Below you find the minimum direct gaps of 17 crystals of space group Pnma. None of these values were measured. They were calculated with PBEsol in GPAW. The column with the mean atomic mass needs no calculation. You can get it from the formula alone.

| crystal | mean atomic mass (u) | minimum direct gap (eV) |
|---|---|---|
| SrCaSn | 82 | 0.277 |
| Sr2Ge | 83 | 0.318 |
| SrCaSi | 52 | 0.378 |
| SrCaGe | 67 | 0.418 |
| Ba5P4 | 90 | 0.948 |
| BiSeCl | 108 | 1.599 |
| Rb2Te | 100 | 1.752 |
| Cs2S | 99 | 2.257 |
| PbCO3 | 53 | 3.297 |
| NaZnF3 | 29 | 3.692 |
| Na2ZnBr4 | 62 | 3.756 |
| LiScO2 | 21 | 4.213 |
| CsSO2F | 43 | 4.627 |
| HfO2 | 70 | 4.704 |
| SbF3 | 45 | 4.853 |
| LiClO3 | 18 | 5.000 |
| Al2SiO5 | 20 | 5.205 |

There is a tendency in the table. Crystals with a larger minimum direct gap generally show a lower mean atomic mass. It holds for most crystals, but not necessarily for all. Here is one exception. The minimum direct gap of BiSeCl is 1.599 eV, and that of SrCaSn is 0.277 eV. So BiSeCl has the larger minimum direct gap. But the mean atomic mass of BiSeCl is higher: 108 u, compared with 82 u for SrCaSn.

Some crystals contain strontium. There are 4 of them. On average, their minimum direct gap is 0.348 eV. For the others, the average is 3.531 eV. The minimum direct gap is largest for Al2SiO5. Its value is 5.205 eV. The minimum direct gap is smallest for SrCaSn. Its value is 0.277 eV. Here one element moves down its group: SrCaSi 0.378 eV, SrCaGe 0.418 eV, SrCaSn 0.277 eV. The minimum direct gap does not change in one direction only.